The mean nearest-neighbour distance and maximum zone-centre phonon frequency without LO shift below were calculated for 7 crystals that contain lead with rVV10, using Quantum ESPRESSO.

| crystal | mean nearest-neighbour distance (Å) | max. phonon at Γ, no LO shift (cm⁻¹) |
|---|---|---|
| PbTe (rock salt) | 3.28 | 36.15 |
| PbS (rock salt) | 3.00 | 68.75 |
| PbI2 (R-3m) | 3.27 | 107.48 |
| PbBr2 (R-3m) | 3.07 | 124.25 |
| Pb2SeS (P4/nmm) | 3.02 | 179.08 |
| PbO (P4/nmm) | 2.36 | 387.14 |
| AlSiPbH (P3m1) | 2.12 | 1340.53 |

The largest mean nearest-neighbour distance belongs to PbTe at 3.28 Å, the smallest mean nearest-neighbour distance to AlSiPbH at 2.12 Å. Crystals with a higher maximum zone-centre phonon frequency without LO shift mostly have a smaller mean nearest-neighbour distance. Not all crystals follow this. PbBr2 has a higher maximum zone-centre phonon frequency without LO shift than PbS (124.25 cm⁻¹ against 68.75 cm⁻¹) but a larger mean nearest-neighbour distance (3.07 Å against 3.00 Å).